### Crystals that contain titanium: calculated Fermi velocity and density

This table holds calculated values, not measured ones: the Fermi velocity and density of 13 crystals that contain titanium, obtained with revTPSS in VASP 6.6.1. The mean atomic mass is given by the formula and does not depend on the calculations.

| crystal | mean atomic mass (u) | mean Fermi velocity (×10⁵ m/s) | density (g/cm³) |
|---|---|---|---|
| ZrTiCN (P4/mmm) | 41 | 6.271 | 6.1 |
| TiAl3 (Cu3Au type) | 32 | 5.222 | 3.5 |
| TiSi2 (I4/mmm) | 35 | 4.622 | 4.2 |
| Ti2SiGe (C2/m) | 49 | 3.883 | 5.5 |
| TiMoN2 (P-3m1) | 43 | 3.628 | 7.3 |
| TiRh (CsCl type) | 75 | 3.494 | 8.6 |
| LiTiSe2 (P-3m1) | 53 | 3.421 | 4.9 |
| TiNi2Sn (Heusler) | 71 | 3.213 | 8.6 |
| HfTiPC (P3m1) | 67 | 3.004 | 8.1 |
| TiAlNi2 (Heusler) | 48 | 2.937 | 6.4 |
| HfTiAsC (P3m1) | 78 | 2.927 | 9.0 |
| TiGaNi2 (Heusler) | 59 | 2.799 | 8.0 |
| LiTiTe2 (P-3m1) | 78 | 2.581 | 5.6 |

On the whole, the mean atomic mass is lower where the Fermi velocity is higher, though not in every case. Compare TiRh with TiAlNi2. Although TiRh has the higher Fermi velocity, 3.494 ×10⁵ m/s against 2.937 ×10⁵ m/s, its mean atomic mass of 75 u is higher than that of TiAlNi2, 48 u. Comparing TiNi2Sn with TiGaNi2 gives another exception. With 3.213 ×10⁵ m/s against 2.799 ×10⁵ m/s, the Fermi velocity of TiNi2Sn is higher, whereas its mean atomic mass is higher: 71 u against 59 u. TiAlNi2 and HfTiAsC have nearly the same Fermi velocity, 2.937 ×10⁵ m/s and 2.927 ×10⁵ m/s, but clearly different mean atomic masses: 48 u and 78 u.